## Overview of volume per atom and Young's modulus in crystals that contain sulfur

The following 13 crystals that contain sulfur were calculated with r2SCAN+D3(BJ) in VASP 6.6.1. The table gives their volume per atom and Young's modulus.

| crystal | volume per atom (Å³) | Young's modulus (GPa) |
|---|---|---|
| Zr2PtS6 (P-31m) | 21.8 | 38.06 |
| GeS2 (P4_2/nmc) | 22.2 | 40.10 |
| InS (R-3m) | 26.5 | 43.09 |
| GaIn3S4 (Cm) | 25.1 | 45.70 |
| Bi2Te2S (R-3m) | 31.8 | 47.26 |
| SiGe3S8 (I-42m) | 21.8 | 51.86 |
| SiS2 (P4_2/nmc) | 20.7 | 57.36 |
| TiS2 (P6_3/mmc) | 19.2 | 59.88 |
| ZrSeS (P2/m) | 24.2 | 60.21 |
| ZrSiS4 (P2/m) | 20.5 | 61.64 |
| ZrSi3S8 (P-3m1) | 19.3 | 67.30 |
| WTeS (P6_3mc) | 21.2 | 100.66 |
| RuS2 (Pa-3) | 14.7 | 328.55 |

The Young's modulus ranges from 38.06 GPa for Zr2PtS6 to 328.55 GPa for RuS2. As a rule, the Young's modulus falls as the volume per atom rises, although individual crystals deviate. Bi2Te2S is an exception to this: its volume per atom is larger than that of Zr2PtS6 (31.8 Å³ against 21.8 Å³), yet its Young's modulus is higher (47.26 GPa against 38.06 GPa).